### Table of density and mean nearest-neighbour distance for crystals that contain nickel

This table contains calculated density and mean nearest-neighbour distance for 9 crystals that contain nickel. Method: r2SCAN. Code: VASP 6.6.1. The column of mean atomic mass is obtained directly from the composition.

```
crystal              density (g/cm³)  mean nearest-neighbour distance (Å)  mean atomic mass (u)
CoNi2Pd3Si3 (P3m1)               7.6                                 2.31                    64
Ni2AuPtSi2 (P3m1)               11.2                                 2.32                    94
CoNi2Mo2Si4 (P3m1)               6.4                                 2.33                    53
NiSi (C2/c)                      6.5                                 2.34                    43
Ni5Pt3Si2Ge2 (P3m1)             11.3                                 2.36                    90
Al3NiCuRu (Cmcm)                 6.5                                 2.47                    51
Fe2NiPt (Pmmm)                  12.0                                 2.51                    91
NiCu9Pt2 (Cmmm)                 11.7                                 2.52                    85
Al4Ni3Ag (Im-3m)                 6.4                                 2.55                    49
```

No trend linking mean atomic mass to mean nearest-neighbour distance is evident in the data. The mean nearest-neighbour distance is largest for Al4Ni3Ag and smallest for CoNi2Pd3Si3, at 2.55 Å and 2.31 Å respectively.